# Computed density and volume per atom across crystals of space group P4/nmm that contain tellurium

Below are 12 crystals of space group P4/nmm that contain tellurium with their density and volume per atom, as calculated in VASP with PBE. The mean atomic mass in the table comes straight from the formula, not from the calculations.

```
crystal  density (g/cm³)  mean atomic mass (u)  volume per atom (Å³)
P2Te2O              5.25                 66.63                  21.1
ZrSiTe              5.91                 82.30                  23.1
Cd2TeSe             6.80                107.85                  26.4
LaCuTeO             6.95                 86.51                  20.7
PrSbTe              7.18                130.09                  30.1
NdSbTe              7.25                131.20                  30.1
SmSbTe              7.30                133.24                  30.3
NaAuTe              7.44                115.85                  25.9
ZrSnTe              7.56                112.51                  24.7
HfSiTe              8.02                111.39                  23.1
CuBiTeO             8.61                104.03                  20.1
GaAuTe2             8.69                130.47                  24.9
```

The volume per atom ranges from 20.1 Å³ for CuBiTeO up to 30.3 Å³ for SmSbTe. On the whole, the mean atomic mass and the volume per atom go up together: a higher mean atomic mass tends to come with a larger volume per atom. ZrSnTe and Cd2TeSe do not follow this. The mean atomic mass of ZrSnTe is higher (112.51 u versus 107.85 u), but its volume per atom of 24.7 Å³ is smaller than the 26.4 Å³ of Cd2TeSe. CuBiTeO and P2Te2O also go against the trend: the mean atomic mass of CuBiTeO is higher (104.03 u against 66.63 u), yet its volume per atom is smaller (20.1 Å³ against 21.1 Å³). Looking at the 3 crystals that contain antimony, their volume per atom averages 30.2 Å³. The other crystals average 23.3 Å³.